## Surface energy and mean nearest-neighbour distance for a set of films that contain aluminium: calculated values

Listed below are 11 films that contain aluminium together with their surface energy and mean nearest-neighbour distance. Each value is the result of a PET-OMAD-S calculation performed in UPET 0.3.1.

| crystal | crystal structure | film | surface energy (J/m²) | mean nearest-neighbour distance (Å) |
|---|---|---|---|---|
| ZrAl3(100) | I4/mmm | 5.9 Å | 1.79 | 2.74 |
| AlAg(11-20) | R-3m | 5.8 Å | 1.13 | 2.66 |
| AlGa3Sb4(11-20) | P3m1 | 10.8 Å | 0.50 | 2.63 |
| ZnAl4Pd(100) | I422 | 12.4 Å | 1.18 | 2.55 |
| AlRu(110) | CsCl type | 4.2 Å | 2.45 | 2.54 |
| ScAlAs2(11-20) | R-3m | 7.6 Å | 1.00 | 2.51 |
| GaAl3As4(11-20) | P-3m1 | 9.3 Å | 0.66 | 2.47 |
| AlAgSe2(110) | I-42d | 6.3 Å | 0.36 | 2.40 |
| ScAlN2(010) | C2/m | 7.6 Å | 2.87 | 2.02 |
| ScAl2GaN4(110) | P4mm | 4.3 Å | 1.14 | 2.02 |
| AlN(10-10) | wurtzite | 13.6 Å | 2.26 | 1.85 |

In this table, the surface energy shows no clear dependence on the mean nearest-neighbour distance. The highest surface energy in the table belongs to ScAlN2(010) (2.87 J/m²), the lowest to AlAgSe2(110) (0.36 J/m²). AlRu(110) and ScAlAs2(11-20) differ little in mean nearest-neighbour distance, with 2.54 Å and 2.51 Å respectively, but considerably in surface energy, with 2.45 J/m² and 1.00 J/m². Dividing the table into the 3 crystals that contain nitrogen and the remainder gives mean surface energies of 2.09 J/m² and 1.13 J/m², respectively.